Results for crystals that contain selenium: Fermi velocities

Below are Fermi velocities for 9 crystals that contain selenium, as obtained from calculations with r2SCAN in VASP. The crystal structures were relaxed with PBE beforehand. The mean atomic mass follows directly from the composition and is not a calculation result.

```
crystal,structure,mean Fermi velocity (×10⁵ m/s),mean atomic mass (u)
MgCuSe2,P3m1,3.27,61.4
NaInSe,P4/mmm,6.49,72.3
ZrSe2,fluorite,3.07,83.1
Zn2TeSe,P4/mmm,4.78,84.3
GaAuSe2,P3m1,3.76,106.2
Cd2TeSe,P4/mmm,4.11,107.8
EuTlSeS,R3m,1.84,116.8
InAuSe2,P3m1,3.35,117.4
Hg2TeSe,P4/mmm,6.28,151.9
```

Within this set, mean atomic mass does not follow Fermi velocity in any clear way. Replacing one element by the next member of its group does not shift the Fermi velocity consistently: Zn2TeSe 4.78 ×10⁵ m/s, Cd2TeSe 4.11 ×10⁵ m/s, Hg2TeSe 6.28 ×10⁵ m/s. Mean Fermi velocity: 5.06 ×10⁵ m/s for the 3 crystals that contain tellurium, 3.63 ×10⁵ m/s for the remaining ones. The Fermi velocity ranges from 1.84 ×10⁵ m/s for EuTlSeS to 6.49 ×10⁵ m/s for NaInSe.